## Outward shift of the neighbours, maximum shift of a host atom and gap between filled and empty levels across point defects in crystals that contain silicon

The table lists the outward shift of the neighbours, maximum shift of a host atom and gap between filled and empty levels of 9 point defects in crystals that contain silicon, calculated with GFN1-xTB in tblite.

| crystal | crystal structure | defect | mean outward shift of neighbours (Å) | max. shift of a host atom (Å) | gap between filled and empty levels (eV) |
|---|---|---|---|---|---|
| SiGe7 | P3m1 | Ge vacancy (site 6 of 7), cell of 31 atoms | -0.096 | 0.13 | 0.00 |
| HfSi4GeN8 | Pm | N vacancy (site 8 of 8), cell of 41 atoms | -0.222 | 0.22 | 0.00 |
| Si3Ge | R-3m | Si vacancy (next to 3 Ge and 1 Si), cell of 31 atoms | -0.101 | 0.18 | 0.00 |
| Si5SnC6 | P3m1 | C vacancy (site 2 of 6), cell of 47 atoms | -0.178 | 0.64 | 0.00 |
| Si4SnC5 | I-4m2 | Sn vacancy, cell of 49 atoms | -0.047 | 0.09 | 0.14 |
| SiC | wurtzite | C vacancy, +1.5% biaxial strain in the (0001) plane, cell of 35 atoms | -0.144 | 0.20 | 0.16 |
| SiGe2 | Imm2 | Si-on-Ge antisite (next to 4 Ge), cell of 30 atoms | -0.028 | 0.03 | 0.33 |
| Si2Ge | C2/m | Si-on-Ge antisite (next to 1 Ge and 3 Si), cell of 24 atoms | -0.046 | 0.05 | 0.36 |
| Si2GeN4 | Pm | Si-on-Ge antisite (site 2 of 2), cell of 28 atoms | -0.106 | 0.11 | 3.79 |

Broadly, a larger maximum shift of a host atom goes with a smaller gap between filled and empty levels in this set. The C vacancy in SiC runs against this trend: its maximum shift of a host atom is larger than that of the Ge vacancy in SiGe7 (0.20 Å against 0.13 Å), yet its gap between filled and empty levels, at 0.16 eV, is larger than the 0.00 eV of the Ge vacancy in SiGe7.